Crystals of three elements, calculated mean nearest-neighbour distance and elastic constant C13

Listed are 10 crystals of three elements with their mean nearest-neighbour distance and elastic constant C13, as calculated with MACE-MPA-0 in MACE 0.3.16.

```
crystal   structure  mean nearest-neighbour distance (Å)  C13 (GPa)
NiPtSe2       P-3m1                               2.5972       87.8
TiAlN2        P-4m2                               1.9241      142.1
Ca4Te3Se      P-4m2                               2.9924       16.8
Zr3TaC4       P-6m2                               2.1975      102.9
GaNi3Hg2     P4/mmm                               2.6202      104.4
Al4InSb5        R3m                               2.6978       28.8
BaZrO2          R3m                               2.1940       38.1
LaYBr6          P-6                               2.9517       16.9
Zn5SeS4         R3m                               2.3670       37.7
Pd2SiGe        Pmm2                               2.5294       93.3
```

The mean nearest-neighbour distance and the elastic constant C13 largely run against each other: a larger mean nearest-neighbour distance usually comes with a lower elastic constant C13. The trend does not hold for GaNi3Hg2 and BaZrO2. With 2.6202 Å against 2.1940 Å, the mean nearest-neighbour distance of GaNi3Hg2 is larger, while its elastic constant C13, 104.4 GPa against 38.1 GPa, is higher. The mean nearest-neighbour distance is larger for NiPtSe2 (2.5972 Å) than for Zn5SeS4 (2.3670 Å), but the elastic constant C13 is higher for NiPtSe2 (87.8 GPa) than for Zn5SeS4 (37.7 GPa), so this pair is another exception.